### Density and mean nearest-neighbour distance of crystals that contain mercury

The values below are calculated with Stillinger-Weber in LAMMPS and cover the density and mean nearest-neighbour distance of 9 crystals that contain mercury. We take the mean atomic mass from the formula, so it does not depend on the calculations.

<table>
<tr><th>crystal</th><th>density (g/cm³)</th><th>mean nearest-neighbour distance (Å)</th><th>mean atomic mass (u)</th></tr>
<tr><td>Cd2Hg5S7 (R3m)</td><td>6.9</td><td>2.5321</td><td>103.73</td></tr>
<tr><td>Zn5HgTe6 (Cm)</td><td>6.1</td><td>2.6516</td><td>107.76</td></tr>
<tr><td>Zn2Hg4Te3Se2S (Pm)</td><td>7.4</td><td>2.5680</td><td>125.49</td></tr>
<tr><td>Zn2CdHgTe2Se2 (Cmm2)</td><td>6.3</td><td>2.5681</td><td>107.11</td></tr>
<tr><td>CdHg2Te3 (P3m1)</td><td>7.3</td><td>2.7985</td><td>149.40</td></tr>
<tr><td>Hg2SeS (Cc)</td><td>8.0</td><td>2.5615</td><td>128.05</td></tr>
<tr><td>Zn4HgTe2S3 (R3m)</td><td>5.6</td><td>2.4473</td><td>81.35</td></tr>
<tr><td>Cd3HgTeSe3 (P3m1)</td><td>6.4</td><td>2.6412</td><td>112.79</td></tr>
<tr><td>CdHgSeS (P222_1)</td><td>6.7</td><td>2.5604</td><td>106.01</td></tr>
</table>

The mean atomic mass mostly increases along with the mean nearest-neighbour distance: a larger mean nearest-neighbour distance usually comes with a higher mean atomic mass. The tendency does not hold for Zn5HgTe6 and Hg2SeS. With a mean nearest-neighbour distance of 2.6516 Å, Zn5HgTe6 exceeds Hg2SeS (2.5615 Å) in this respect, but its mean atomic mass of 107.76 u is lower than that of Hg2SeS, which is 128.05 u. Of all crystals listed, CdHg2Te3 shows the largest mean nearest-neighbour distance, at 2.7985 Å, while Zn4HgTe2S3 shows the smallest, at 2.4473 Å.